### Phonon-limited resistivity at 300 K, electron–phonon coupling constant and mean nearest-neighbour distance of crystals that contain carbon

We report the phonon-limited resistivity at 300 K, electron–phonon coupling constant and mean nearest-neighbour distance of 13 crystals that contain carbon. The values were obtained from r2SCAN calculations in the unnamed plane-wave code. The column for mean atomic mass is derived from the formula, not from the calculations. Calculations such as these cannot show whether every crystal in the set can be made. Some are known only on paper.

\begin{tabular}{lrrrr}
\hline
crystal & resistivity from phonons at 300 K (μΩ cm) & electron–phonon coupling λ & mean nearest-neighbour distance (Å) & mean atomic mass (u) \\
\hline
Ti2CN (Pnnm) & 52.6 & 0.931 & 2.13 & 30.44 \\
V3WSi2C2 (P3m1) & 42.4 & 0.690 & 2.17 & 52.11 \\
Zr2CN (Pnnm) & 39.4 & 0.613 & 2.31 & 52.12 \\
TaW2CN2 (Amm2) & 35.6 & 0.710 & 2.19 & 98.11 \\
Mo2C (Pnnm) & 21.9 & 0.731 & 2.10 & 67.97 \\
Nb2C (Pnnm) & 21.1 & 0.299 & 2.17 & 65.94 \\
V2AlC (P6\_3/mmc) & 19.3 & 0.356 & 2.19 & 35.22 \\
Hf2GaC (P6\_3/mmc) & 19.0 & 0.286 & 2.43 & 109.68 \\
Ti4CN3 (Cmmm) & 16.5 & 0.538 & 2.12 & 30.69 \\
Ta2GaC (R3m) & 16.1 & 0.373 & 2.33 & 110.91 \\
Ti4CN3 (I4/mmm) & 15.9 & 0.459 & 2.11 & 30.69 \\
ZrHf3C4 (Cmmm) & 15.0 & 0.193 & 2.32 & 84.34 \\
ZrHfCN (R3m) & 12.1 & 0.475 & 2.30 & 73.93 \\
\hline
\end{tabular}

A higher phonon-limited resistivity at 300 K generally goes with a larger electron–phonon coupling constant, although not in every case. Hf2GaC and ZrHfCN run against this tendency. Hf2GaC has the higher phonon-limited resistivity at 300 K of the two (19.0 μΩ cm against 12.1 μΩ cm), yet its electron–phonon coupling constant is smaller (0.286 against 0.475). The phonon-limited resistivity at 300 K is highest for Ti2CN and lowest for ZrHfCN. A mean phonon-limited resistivity at 300 K of 15.4 μΩ cm is found for the 3 crystals that contain hafnium, while the other crystals average 28.1 μΩ cm.